### The lattice parameter a, formation energy and density of crystals with the rock-salt structure that contain tellurium from calculation

Gathered in the table are 9 crystals with the rock-salt structure that contain tellurium, together with their lattice parameter a, formation energy and density as calculated with UPET 0.3.1 using PET-OMAD-S. Mean atomic masses are included for reference and follow from the formulas rather than from any calculation.

```
crystal	a (Å)	formation energy (eV/atom)	mean atomic mass (u)	density (g/cm³)
BaTe	6.94	-1.7550	132.5	5.254
ScTe	5.79	-1.1924	86.3	5.893
LaTe	6.39	-1.4204	133.3	6.785
AsTe	5.84	0.0547	101.3	6.741
GeTe	5.90	-0.0972	100.1	6.480
MgTe	5.90	-0.8311	76.0	4.904
CdTe	5.99	-0.2634	120.0	7.403
HgTe	6.00	-0.0657	164.1	10.096
BeTe	5.30	0.0780	68.3	6.090
```

The data suggest that the density is generally higher in crystals whose mean atomic mass is higher. One pair that goes against it is BaTe and GeTe. Although BaTe has the higher mean atomic mass, 132.5 u compared with 100.1 u, its density of 5.254 g/cm³ is lower than the 6.480 g/cm³ of GeTe. The heavier atoms of BaTe are more than offset by the larger space each occupies, 41.9 Å³ compared with 25.7 Å³ for GeTe, and this is why BaTe is the less dense of the two. The density spans the range from 4.904 g/cm³ for MgTe to 10.096 g/cm³ for HgTe.